This table lists the shear modulus and minimum optical phonon frequency of 16 crystals that contain titanium, which I calculated with rigid-ion Morse in LAMMPS 22 Jul 2025.

| crystal | structure | shear modulus (GPa) | min. optical phonon at Γ (cm⁻¹) |
|---|---|---|---|
| MgTiO3 | C2/c | 41 | 115.57 |
| Sr3TiSnO7 | I4mm | 68 | 78.73 |
| Sr2CaTi2O7 | I4mm | 70 | 93.11 |
| Ti2ZnNiO6 | R3 | 78 | 149.78 |
| Ca2ZrTiO6 | P4mm | 82 | -187.29 |
| Zr2TiSiO8 | I-4m2 | 83 | 99.72 |
| Ba3Ti2SnO9 | Cmmm | 89 | 94.24 |
| Ba2SrTi3O9 | Cmmm | 89 | 91.29 |
| Ba3Ti2SnO9 | P4/mmm | 91 | 95.94 |
| Sr3Ti2SnO9 | P4/mmm | 96 | 95.87 |
| SrCaTiSnO6 | P4mm | 96 | 66.99 |
| Ti2SiSnO8 | Pmmm | 111 | -189.16 |
| Ti2Sn3O10 | Cmmm | 123 | 88.68 |
| TiSiSn2O8 | P-1 | 124 | 153.52 |
| TiO2 | P4_2/mnm | 132 | 224.91 |
| TiSi2GeO8 | Immm | 132 | 121.37 |

I find the highest minimum optical phonon frequency for TiO2 (224.91 cm⁻¹) and the lowest minimum optical phonon frequency for Ti2SiSnO8 (-189.16 cm⁻¹). In this table I see no clear relation between the minimum optical phonon frequency and the shear modulus. Of the crystals in the table, 3 contain calcium. Their mean minimum optical phonon frequency is -9.06 cm⁻¹, while the others average 93.88 cm⁻¹.

I write imaginary frequencies with a minus sign. A structure with such a frequency is not stable in the form shown here. Whether each of these crystals can be made is not something these calculations can tell. A few exist only on paper.